### Computed isotopically pure lattice thermal conductivity at 300 K and band gap of crystals that contain tin

All values in the table come from PBEsol calculations in VASP, and they cover the isotopically pure lattice thermal conductivity at 300 K and band gap of 12 crystals that contain tin.

| crystal | lattice thermal conductivity at 300 K, single isotopes (W/(m K)) | band gap (eV) |
|---|---|---|
| Li2SnN2 (P-3m1) | 11.9 | 2.0 |
| Si7Sn (R3) | 6.6 | 0.0 |
| Ge3SnO8 (Pmmm) | 23.4 | 1.0 |
| Si4Sn (C2/m) | 32.6 | 0.2 |
| SnS2 (Fd-3m) | 6.3 | 1.1 |
| Si2Sn (I4_1/amd) | 41.4 | 0.0 |
| Si3Sn (R3m) | 50.5 | 0.0 |
| ZnSnSb2 (P-4m2) | 12.4 | 0.0 |
| GeSnO4 (Pmmm) | 14.8 | 0.7 |
| SnS2 (I-42d) | 1.3 | 1.8 |
| TiSnO4 (I4_1md) | 6.6 | 1.7 |
| Li8SnO6 (R-3) | 5.0 | 4.0 |

In terms of isotopically pure lattice thermal conductivity at 300 K, the range runs from 1.3 W/(m K) for SnS2 (I-42d) up to 50.5 W/(m K) for Si3Sn. There is a tendency for a higher isotopically pure lattice thermal conductivity at 300 K to come with a smaller band gap. Ge3SnO8 and Si7Sn go the other way. The isotopically pure lattice thermal conductivity at 300 K is 23.4 W/(m K) for Ge3SnO8 and 6.6 W/(m K) for Si7Sn, so higher for Ge3SnO8, but the band gap of Ge3SnO8 is larger, 1.0 eV against 0.0 eV. Li2SnN2 and SnS2 (Fd-3m) are another exception: Li2SnN2 has the higher isotopically pure lattice thermal conductivity at 300 K (11.9 W/(m K) against 6.3 W/(m K)), yet its band gap is larger than that of SnS2 (Fd-3m) (2.0 eV against 1.1 eV).

Compared with measurements, band gaps from PBEsol are usually on the small side.